This table contains 6 crystals of space group P6/mmm that contain cadmium. For each, the lattice parameter a and density of states near the Fermi level were calculated with PBEsol in VASP.

```
crystal	a (Å)	DOS within 0.2 eV of the Fermi level (states/eV per atom)
Mn3CdGe2	5.3681	0.678
YCd3Si2	5.6065	0.446
Cd	4.9992	0.389
CdCu5	4.8039	0.340
CdHg2	5.1496	0.318
LiCd2	4.8389	0.289
```

The lattice parameter a is largest for YCd3Si2, at 5.6065 Å, and smallest for CdCu5, at 4.8039 Å. Ordering the crystals by lattice parameter a shows that the density of states near the Fermi level is generally higher where the lattice parameter a is larger. The tendency does not hold for YCd3Si2 compared with Mn3CdGe2. Although the lattice parameter a of YCd3Si2 is larger, at 5.6065 Å against 5.3681 Å, its density of states near the Fermi level of 0.446 states/eV per atom is lower than the 0.678 states/eV per atom of Mn3CdGe2.